### Minimum direct gap and volume per atom of crystals that contain niobium

This file covers 6 crystals that contain niobium. Their minimum direct gap and volume per atom are results of calculations with LDA in SIESTA, not measured values. Mean atomic masses are derived from the formulas and do not depend on the calculations.

```
crystal	structure	mean atomic mass (u)	minimum direct gap (eV)	volume per atom (Å³)
NbInO4	C2/m	45.29	3.70	14.07
TaNbO5	Pm	50.55	2.34	13.52
Cs2TaNbO6	P4/mmm	63.57	1.23	13.42
NaNbO3	R3m	32.78	2.96	12.10
NaNb2AgO6	R3	41.27	1.72	11.63
NbN	I4_1md	53.46	0.61	10.54
```

- Of the crystals listed, NbInO4 has the largest volume per atom (14.07 Å³) and NbN the smallest (10.54 Å³).
- The volume per atom and the minimum direct gap broadly increase together: where the volume per atom is larger, the minimum direct gap is usually larger.
- TaNbO5 and NaNbO3 run against the tendency: with a volume per atom of 13.52 Å³ against 12.10 Å³, TaNbO5 has the larger volume per atom, whereas its minimum direct gap, 2.34 eV against 2.96 eV, is smaller.